Calculations with PBE, run in the unnamed plane-wave code, provide the density and volume per atom of the 12 crystals of space group P6/mmm that contain boron listed below. The mean atomic mass is obtained from the formula, not from the computational results.

```
crystal  density (g/cm³)  volume per atom (Å³)  mean atomic mass (u)
B2Bi3                7.5                  28.9                129.71
Hf2B3                7.7                  16.7                 77.88
Cd2CuB2              5.7                  18.0                 62.00
WSiB3                6.6                  12.3                 48.87
ZrTi2B3              4.9                  12.5                 36.56
Al3B2As              1.9                  26.3                 29.58
Ca3B5                2.2                  16.3                 21.79
TiBH                 4.2                   7.8                 19.89
LiSi2B3              1.5                  17.4                 15.92
TiB2H2               3.0                   7.9                 14.30
NaB4                 1.9                  11.5                 13.25
Li2B3                1.7                   9.1                  9.26
```

As a rule, those crystals whose volume per atom is larger also have a mean atomic mass that is higher. Not every pair follows the trend. LiSi2B3, whose volume per atom is larger than that of WSiB3 (17.4 Å³ versus 12.3 Å³), has a mean atomic mass of 15.92 u, which is lower than the 48.87 u found for WSiB3. Of all the entries, B2Bi3 shows the largest volume per atom (28.9 Å³) and TiBH the smallest (7.8 Å³).